# Project table of crystals of space group P6_222 that contain oxygen with lattice parameter a, density and formation energy

Below are calculated lattice parameter a, density and formation energy for 6 crystals of space group P6_222 that contain oxygen. The method throughout is PBEsol, and the code is GPAW. Keep in mind that the mean atomic mass is fixed by the formula and is not an output of the calculations.

```
crystal   a (Å)  density (g/cm³)  formation energy (eV/atom)  mean atomic mass (u)
LuPO4    6.7701             5.46                       -2.96                    45
SnO2     5.9679             3.71                       -1.29                    50
TiO2     5.7147             2.24                       -2.98                    27
GeO2     5.4084             3.46                       -1.54                    35
SiO2     5.1067             2.37                       -2.76                    20
CO2      4.2530             3.02                       -0.72                    15
```

No crystal in the table has a lattice parameter a above that of LuPO4 (6.7701 Å) or below that of CO2 (4.2530 Å). Crystals with a higher mean atomic mass tend to have a larger lattice parameter a as well, though this is a tendency and not a strict rule. Take SnO2 (mean atomic mass 50 u, lattice parameter a 5.9679 Å) and LuPO4 (mean atomic mass 45 u, lattice parameter a 6.7701 Å). The first has the higher mean atomic mass, but its lattice parameter a is smaller, which goes against the trend.